**Point defects in crystals that contain titanium: maximum gap near the Fermi level and change in volume per atom**

The following 12 point defects in crystals that contain titanium are listed with their maximum gap near the Fermi level and change in volume per atom, as calculated with PBEsol in the program VASP.

| crystal | crystal structure | defect | max. gap near the Fermi level (eV) | change in volume (%) |
|---|---|---|---|---|
| TiSnO4 | F-43m | Ga-doped, cell of 24 atoms | 3.39 | 0.04 |
| NaLaTi2O6 | I-42m | 12.5% Nb | 2.18 | 1.22 |
| Li2Ti6O13 | C2/m | 7.69% N | 2.14 | 0.83 |
| BaTiO3 | Amm2 | Sr-doped, cell of 30 atoms | 2.05 | -1.41 |
| HfTi3O8 | P2/m | 6.25% Cl | 1.79 | 5.29 |
| TiNF | I4_1md | Nb-doped, cell of 30 atoms | 1.65 | 1.24 |
| SrTiO3 | cubic perovskite | 12.5% V | 1.41 | -0.74 |
| PbTiO3 | P4mm | Ga-doped, cell of 30 atoms | 1.11 | 1.65 |
| TiSiC2 | P3m1 | As-doped, cell of 48 atoms | 0.96 | 2.89 |
| TiPtSn | half-Heusler | Sc-doped, cell of 24 atoms | 0.70 | 1.12 |
| TiGe3O8 | C2/m | 16.7% Bi | 0.36 | 6.80 |
| HfTiSn2S8 | C2/m | 6.25% N | 0.29 | -3.01 |

Knowing the maximum gap near the Fermi level of a crystal in this table says little about its change in volume per atom. Of the crystals in the table, Ga-doped TiSnO4 has the largest maximum gap near the Fermi level at 3.39 eV, and HfTiSn2S8 with 6.25% N has the smallest, at 0.29 eV. On average, the maximum gap near the Fermi level is 1.80 eV for the 8 crystals that contain oxygen and 0.90 eV for the rest.